For 7 crystals that contain fluorine, the minimum direct gaps were computed with evGW0@r2SCAN in VASP. The table shows them. The crystal structures had been relaxed with r2SCAN before these calculations. The mean atomic mass column comes from the formula, not from the calculations.

| crystal | minimum direct gap (eV) | mean atomic mass (u) |
|---|---|---|
| Sc2In2As3F3 (C2) | 1.1 | 60 |
| Sc2In2P3F3 (C2) | 1.6 | 47 |
| Sc2In2N3F3 (C2) | 3.3 | 42 |
| Li2SnF6 (P321) | 10.7 | 27 |
| CaF2 (fluorite) | 11.6 | 26 |
| Li2ZrF6 (P-31m) | 11.9 | 24 |
| Li2HfF6 (P-31m) | 12.7 | 34 |

The minimum direct gap is largest for Li2HfF6 (12.7 eV) and smallest for Sc2In2As3F3 (1.1 eV). Crystals with a higher mean atomic mass mostly have a smaller minimum direct gap, though not without exceptions. Li2HfF6 and CaF2 go against this. The mean atomic mass of Li2HfF6 is higher (34 u against 26 u), but its minimum direct gap is larger (12.7 eV against 11.6 eV). Split the table by whether the crystals contain indium: the 3 that do average 2.0 eV in minimum direct gap, the others 11.7 eV. Down one group, with the rest of the formula fixed, the minimum direct gap falls at each step: Sc2In2N3F3 3.3 eV, Sc2In2P3F3 1.6 eV, Sc2In2As3F3 1.1 eV.